Each row is one of 7 films that contain fluorine, and the columns give its electron affinity and minimum direct gap as calculated with PBE+D3(BJ) using CP2K.

```
crystal,crystal structure,film,electron affinity (eV),minimum direct gap (eV)
Ge3F(111),–,"10 Å, H-capped, F at the surface",6.985,0.3
Sr2NF(11-20),–,"8 Å, F at the surface",1.611,0.6
Sr4N2ClF(11-20),–,"8 Å, Cl at the surface",1.607,0.8
Sr4BrN2F(11-20),–,"8 Å, Br at the surface",1.891,0.8
Sr4HN2F(11-20),–,"8 Å, H at the surface",1.179,1.1
CaHF(110),half-Heusler,5.7 Å,0.678,4.4
KF(110),rock salt,7.5 Å,0.930,4.6
```

The largest minimum direct gap in the table belongs to KF(110) (4.6 eV), the smallest to Ge3F(111) (0.3 eV). As a rule, the larger the electron affinity, the smaller the minimum direct gap, though not without exceptions. One pair that goes against it is Sr4BrN2F(11-20) (electron affinity 1.891 eV, minimum direct gap 0.8 eV) and Sr2NF(11-20) (electron affinity 1.611 eV, minimum direct gap 0.6 eV). Sr4BrN2F(11-20) has the larger electron affinity, yet its minimum direct gap is larger.